With the unnamed code, the phonon-limited resistivity at 300 K, transverse speed of sound and electron mean free path at 300 K were computed at the PBEsol level for 14 crystals that contain carbon, which are collected in the following table.

```
crystal   structure  resistivity from phonons at 300 K (μΩ cm)  transverse speed of sound (km/s)  electron mean free path at 300 K (nm)
Zr3C           R-3c                                         78                              3.12                                    2.3
NbSiC2       P6_3mc                                         43                              4.05                                    3.2
HfV2C3        P-3m1                                         63                              4.85                                    3.5
ZrTi2WC4      I-4m2                                         40                              5.01                                    3.6
TiWC          I-4m2                                         45                              3.18                                    3.7
NbWC         P4/nmm                                         25                              3.57                                    4.1
ZrAlC2         R-3m                                         19                              4.03                                    4.6
Ti3VC4       I4/mmm                                         26                              6.22                                    5.4
VWC          Pmn2_1                                         18                              3.74                                    5.8
TiTaNbC3       Imm2                                         16                              4.85                                    5.9
V2GaC          R-3m                                         20                              3.87                                    6.5
Hf4C3O         Cmmm                                         14                              3.67                                   10.8
Hf2GaC         R-3m                                         16                              2.91                                   11.0
TiC       rock salt                                         12                              6.17                                   22.2
```

At the upper end of the range of transverse speed of sound lies Ti3VC4 with 6.22 km/s. At the lower end lies Hf2GaC with 2.91 km/s. No clear relation between the phonon-limited resistivity at 300 K and the transverse speed of sound is seen in this table. Of the crystals listed, 5 contain titanium. Their mean transverse speed of sound is 5.09 km/s, against 3.76 km/s for the remaining entries.